Calculated outward shift of the neighbours and maximum gap near the Fermi level for antimony vacancies

Below are calculated values of the outward shift of the neighbours and maximum gap near the Fermi level for 12 antimony vacancies. The method throughout was PBEsol, run in VASP 6.6.1.

```
crystal     crystal structure                                                       defect  mean outward shift of neighbours (Å)  max. gap near the Fermi level (eV)
Na3SbO3                 I-43m                                 Sb vacancy, cell of 27 atoms                                   0.3                                2.26
BaSb2O6                 P-31m                                 Sb vacancy, cell of 26 atoms                                   0.2                                2.23
Li2TaSbO6                  R3                                 Sb vacancy, cell of 39 atoms                                   0.2                                1.98
NaSbO3                    R-3                                 Sb vacancy, cell of 39 atoms                                   0.3                                1.86
BSbO4                     I-4                                 Sb vacancy, cell of 23 atoms                                   0.5                                1.14
Li3Sb                   Fm-3m                                 Sb vacancy, cell of 63 atoms                                  -0.1                                0.74
BiSb3Te5Se                  –            Sb vacancy (site 2 of 3), sheet, cell of 19 atoms                                   0.0                                0.47
Sb4Te5Se                    –  Sb vacancy (next to 1 Se and 5 Te), sheet, cell of 19 atoms                                  -0.1                                0.44
GaAlSb2                   R3m         Sb vacancy (next to 3 Al and 1 Ga), cell of 27 atoms                                  -0.4                                0.37
InAlSb2                 P-4m2                                 Sb vacancy, cell of 31 atoms                                  -0.2                                0.37
In4Sb3P                  Pmm2                   Sb vacancy (site 2 of 2), cell of 31 atoms                                  -0.1                                0.31
Al4SbAs2P                Pmm2                                 Sb vacancy, cell of 31 atoms                                  -0.3                                0.30
```

For outward shift of the neighbours, the extremes are the Sb vacancy in BSbO4 at 0.5 Å and the Sb vacancy in GaAlSb2 at -0.4 Å, the former being the largest and the latter the smallest in the set. Taken across the table, the crystals with the larger maximum gap near the Fermi level mostly show the larger outward shift of the neighbours too. It does not hold for the Sb vacancy in BaSb2O6 against the Sb vacancy in BSbO4: maximum gap near the Fermi level 2.23 eV against 1.14 eV, but outward shift of the neighbours 0.2 Å against 0.5 Å, so the outward shift of the neighbours of the Sb vacancy in BaSb2O6 is smaller. The 5 crystals that contain oxygen have a mean outward shift of the neighbours of 0.3 Å, against -0.2 Å for the others.